**Crystals that contain hafnium: calculated density and minimum direct gap**

Calculations were carried out with CP2K 2026.2 at the PBE level for 11 crystals that contain hafnium. The density and minimum direct gap obtained are listed below.

```
crystal	structure	density (g/cm³)	minimum direct gap (eV)
HfSiO4	P2	4.8	4.82
Sr2HfSnO6	C2/m	6.8	3.84
ZrHfO4	R-3m	8.4	3.72
MgHf2CdO6	R3	7.8	3.58
BaHf2PbO6	I-42m	9.2	3.42
HfSi2GeN4O2	P1	4.6	3.39
CaHf2PbO6	Amm2	8.4	3.28
BaSrHfTiO6	Pmmm	6.7	2.36
Hf5GeN8	Pm	8.3	1.33
HfGe2SnO8	P2/m	7.0	0.96
Hf2As2S	P-3m1	7.4	0.86
```

The minimum direct gap and the density appear to be unrelated within this set. The highest density in the table is found for BaHf2PbO6 (9.2 g/cm³), and the lowest for HfSi2GeN4O2 (4.6 g/cm³). Although BaHf2PbO6 and HfSi2GeN4O2 have almost equal minimum direct gaps (3.42 eV and 3.39 eV), a clear difference in the density is found, with 9.2 g/cm³ against 4.6 g/cm³.